## Crystals that contain tantalum: mean nearest-neighbour distance and Young's modulus

I calculated the mean nearest-neighbour distance and Young's modulus of 17 crystals that contain tantalum with SevenNet-0, using SevenNet, and collected the results in the table below. The mean atomic mass follows from the chemical formula alone, so it is not a computed result.

```
crystal	structure	mean atomic mass (u)	mean nearest-neighbour distance (Å)	Young's modulus (GPa)
ZrTaC2	P4/mmm	74.05	2.2893	380.8
TaC	rock salt	96.48	2.2423	339.3
Ti4TaN5	Immm	44.25	2.1221	317.4
Ca2TaAlO6	Fm-3m	38.41	2.0694	244.5
Ta5NbN6	P-6	90.14	2.0968	224.1
TaPO4	Cmmm	45.99	1.7883	218.4
RbTa2O5	Cmmm	65.92	2.1247	217.4
Ba2TaRuO6	Fm-3m	65.27	2.2010	157.8
TaNbW4	F-43m	168.20	2.7984	154.7
TaNbCo4	Pmma	84.93	2.5075	151.8
TaSnC2	P3m1	80.92	2.1255	116.9
Ti3TaO8	C222	37.71	1.9707	110.1
Ta4N	Pm-3m	147.56	2.3365	104.1
TaPd	R-3m	143.69	2.8638	95.7
TaVBi2O8	P2/c	64.82	1.9011	88.9
Ta5P6	P6_3/mcm	99.14	2.4802	87.5
LiTaO3	Cmcm	47.18	1.9218	55.1
```

In this table I see no clear relation between the mean atomic mass and the Young's modulus. Averaged over the 3 crystals that contain carbon, the Young's modulus is 279.0 GPa. For the rest it is 159.1 GPa.